The table lists the ionisation energy, band gap and electron affinity of 9 films with (11-20) faces, calculated with WC in Quantum ESPRESSO. The calculations were performed on structures relaxed beforehand with r2SCAN.

| crystal | crystal structure | film | ionisation energy (eV) | band gap (eV) | electron affinity (eV) |
|---|---|---|---|---|---|
| SiSn(11-20) | wurtzite | 8.4 Å, H-capped | 4.7 | 1.444 | 3.3 |
| MgGeSb2(11-20) | P3m1 | 4.4 Å | 5.1 | 0.839 | 4.3 |
| ZnCdHgTe3(11-20) | P3m1 | 9.0 Å | 5.2 | 1.152 | 4.0 |
| AlInSbP(11-20) | P3m1 | 8.5 Å | 5.2 | 1.265 | 3.9 |
| ZnCdTe2(11-20) | P3m1 | 8.8 Å | 5.4 | 1.748 | 3.6 |
| ZnHgSe2(11-20) | R3m | 10.4 Å | 5.5 | 0.803 | 4.7 |
| Cd2HgS3(11-20) | P3m1 | 8.3 Å | 5.8 | 1.232 | 4.6 |
| AgHF2(11-20) | R-3m | 9.2 Å | 5.9 | 1.814 | 4.0 |
| MgCdS2(11-20) | P3m1 | 8.2 Å | 6.3 | 2.425 | 3.9 |

A larger band gap is, for most entries, accompanied by a smaller electron affinity. One exception concerns MgCdS2(11-20) and SiSn(11-20). The band gap is larger for MgCdS2(11-20) (2.425 eV) than for SiSn(11-20) (1.444 eV), whereas the electron affinity is larger for MgCdS2(11-20) (3.9 eV) than for SiSn(11-20) (3.3 eV). AgHF2(11-20) and AlInSbP(11-20) form another such case. With 1.814 eV, AgHF2(11-20) has a larger band gap than AlInSbP(11-20) with 1.265 eV, but its electron affinity is larger, at 4.0 eV against 3.9 eV.